We ran BLYP calculations in VASP on 7 films that contain oxygen, and what you see in the table are the resulting electron affinity, band gap and ionisation energy. The structures weren't relaxed again. They had been relaxed with r2SCAN before.

| crystal | crystal structure | film | electron affinity (eV) | band gap (eV) | ionisation energy (eV) |
|---|---|---|---|---|---|
| Sc2HfGeO7(010) | Cm | 8.8 Å | 2.70 | 3.877 | 6.6 |
| AgReO4(001) | I4_1/a | 11.3 Å | 4.98 | 1.978 | 7.0 |
| MgZnO2(11-20) | R3m | 4.8 Å | 3.24 | 2.059 | 5.3 |
| MgTaNbO6(100) | P-42_1m | 9.5 Å | 4.96 | 2.831 | 7.8 |
| KClO3(010) | P2_1/m | 11.2 Å | 1.33 | 5.322 | 6.6 |
| Nb2O5(010) | Pmmn | 6.4 Å | 3.69 | 1.957 | 5.6 |
| TaRhO4(110) | I4_1md | 4.7 Å | 6.08 | 0.898 | 7.0 |

For band gap, the two ends are KClO3(010) at 5.322 eV and TaRhO4(110) at 0.898 eV. A crystal with a larger electron affinity here usually has a smaller band gap, though it isn't a strict rule. Not every crystal fits, though. AgReO4(001) has an electron affinity of 4.98 eV against 3.69 eV for Nb2O5(010), but its band gap, at 1.978 eV, is larger than the 1.957 eV of Nb2O5(010).